Using FLEUR at the LDA (VWN) level, we calculated the densities of states near the Fermi level of 9 crystals that contain titanium. The values are listed below. The geometries come from an earlier relaxation with rev-vdW-DF2. The mean atomic mass is determined by the formula and does not depend on the calculations.

```
crystal   structure  mean atomic mass (u)  DOS within 0.2 eV of the Fermi level (states/eV per atom)
TiTaS4        P-3m1                 59.51                                                      0.381
TiWSe2S2       P3m1                 75.63                                                      0.330
TiMoSe4       P-3m1                 76.62                                                      0.395
TiTaSe4       P-3m1                 90.78                                                      0.478
TiPtSe4       P-3m1                 93.14                                                      0.306
ZrTiTe4       P-3m1                108.25                                                      0.423
TiMoTe4       P-3m1                109.04                                                      0.498
TiSnTe4       P-3m1                112.83                                                      0.551
TiTaTe4       P-3m1                123.20                                                      0.626
```

Of the crystals in the table, TiTaTe4 has the highest density of states near the Fermi level (0.626 states/eV per atom) and TiPtSe4 the lowest density of states near the Fermi level (0.306 states/eV per atom). There is a general tendency for the density of states near the Fermi level to rise with the mean atomic mass: a higher mean atomic mass mostly goes with a higher density of states near the Fermi level.

The trend does not hold everywhere. Compare TiPtSe4 and TiTaS4, with a mean atomic mass of 93.14 u and 59.51 u respectively. Although TiPtSe4 has the higher mean atomic mass, its density of states near the Fermi level of 0.306 states/eV per atom is lower than the 0.381 states/eV per atom found for TiTaS4. The series TiTaS4 0.381 states/eV per atom, TiTaSe4 0.478 states/eV per atom, TiTaTe4 0.626 states/eV per atom differs in one element only, taken successively down its group. Along it, the density of states near the Fermi level rises each time.